Results for films with (110) faces: band gap, electron affinity and ionisation energy

The table lists the band gap, electron affinity and ionisation energy of 6 films with (110) faces, calculated with PBEsol in VASP.

| crystal | crystal structure | film | band gap (eV) | electron affinity (eV) | ionisation energy (eV) |
|---|---|---|---|---|---|
| LuVO4(110) | I4_1/amd | 4.9 Å | 3.04 | 4.672 | 7.7 |
| AlAgS2(110) | I-42d | 6.0 Å | 1.82 | 4.286 | 6.1 |
| HgSe(110) | zinc blende | 4.3 Å | 1.12 | 4.202 | 5.3 |
| Ca2Ge3O8(110) | C2/m | 10.3 Å | 3.02 | 3.413 | 6.4 |
| CuI(110) | zinc blende | 10.6 Å | 1.56 | 3.121 | 4.7 |
| BaS(110) | – | 11 Å, Ba at the surface | 1.53 | 2.196 | 3.7 |

As a rule, the ionisation energy is higher for the crystals whose electron affinity is larger. Compare AlAgS2(110) and Ca2Ge3O8(110). The electron affinity is 4.286 eV for AlAgS2(110) and 3.413 eV for Ca2Ge3O8(110), and the ionisation energy is 6.1 eV for AlAgS2(110) and 6.4 eV for Ca2Ge3O8(110). The crystal with the larger electron affinity thus has the lower ionisation energy, against the tendency.